We run VASP 6.6.1 with PBEsol on 13 point defects in crystals that contain titanium and report their calculated defect formation energy and maximum shift of a host atom in the table.

```
crystal     crystal structure                                                             defect  defect formation energy (eV)  max. shift of a host atom (Å)
HfTi3O8                  Cmmm                         Ti vacancy (site 2 of 2), cell of 23 atoms                          15.5                            0.2
Ba2SrTi3O9               Amm2                         Ba vacancy (site 1 of 2), cell of 29 atoms                           9.0                            0.1
Ba3ZrTi2O9               Amm2                         Ba vacancy (site 1 of 2), cell of 29 atoms                           9.0                            0.1
SrLiTiH6                F-43m                                       Ti vacancy, cell of 35 atoms                           4.5                            0.5
ZrTiN2                   R-3m                                   B interstitial, cell of 33 atoms                           4.3                            1.3
TiNbMoSi6                  P2                                       Ti vacancy, cell of 35 atoms                           3.8                            0.1
BaTiO3                   P4mm                                Ti-on-Ba antisite, cell of 40 atoms                           2.6                            0.2
TiAl6Mo                  C2/m  Mo-on-Al antisite (next to 8 Al, 1 Mo and 3 Ti), cell of 24 atoms                           1.3                            0.1
ZrHfTiGeO8                I-4                                  Li interstitial, cell of 25 atoms                           0.5                            0.2
TiSiC2                 P6_3mc                                  Ti interstitial, cell of 33 atoms                           0.4                            1.1
TiSnPb2O6                P4mm                 Sn-on-Pb antisite (12-fold site), cell of 30 atoms                           0.2                            0.1
ZrTi2Pb3O9               Cmm2                                Zr-on-Ti antisite, cell of 30 atoms                          -0.5                            0.2
TiTa2N3                I4/mmm                                Ti-on-Ta antisite, cell of 30 atoms                          -1.9                            0.1
```

The defect formation energy reaches its maximum for the Ti vacancy in HfTi3O8 (15.5 eV) and its minimum for the Ti-on-Ta antisite in TiTa2N3 (-1.9 eV). We find no clear link between the defect formation energy and the maximum shift of a host atom in this set.